**Calculated values of electron affinity, ionisation energy and minimum direct gap for films with (11-20) faces that contain sulfur**

Using PBE+D3 in SIESTA, we calculated the electron affinity, ionisation energy and minimum direct gap of 7 films with (11-20) faces that contain sulfur, which the table below summarizes. Structural relaxation had been carried out with PBEsol before the present calculations.

| crystal | crystal structure | film | electron affinity (eV) | ionisation energy (eV) | minimum direct gap (eV) |
|---|---|---|---|---|---|
| ZnCd3Se2S2(11-20) | R3m | 10.3 Å | 4.069 | 5.82 | 1.750 |
| Mg2Cd2HgS5(11-20) | R3m | 8.2 Å | 3.774 | 5.85 | 2.074 |
| MgCdTeS(11-20) | P3m1 | 8.6 Å | 3.593 | 5.73 | 2.133 |
| Cd5Te4S(11-20) | R3m | 6.8 Å | 3.505 | 5.23 | 1.729 |
| MgZn3HgS5(11-20) | R3m | 5.8 Å | 3.443 | 5.86 | 2.419 |
| Zn5Se2S3(11-20) | R3m | 7.7 Å | 3.267 | 6.07 | 2.807 |
| Mg5SeS4(11-20) | R3m | 8.1 Å | 2.989 | 6.20 | 3.213 |

ZnCd3Se2S2(11-20) has the largest electron affinity in the table, and Mg5SeS4(11-20) has the smallest electron affinity. The minimum direct gap mostly decreases as the electron affinity increases. Mg2Cd2HgS5(11-20) departs from this trend. Its electron affinity is larger than that of Cd5Te4S(11-20) (3.774 eV against 3.505 eV), yet its minimum direct gap is larger (2.074 eV against 1.729 eV). Separating the 4 crystals that contain cadmium from the rest gives a mean electron affinity of 3.735 eV for this group and 3.233 eV for the remainder.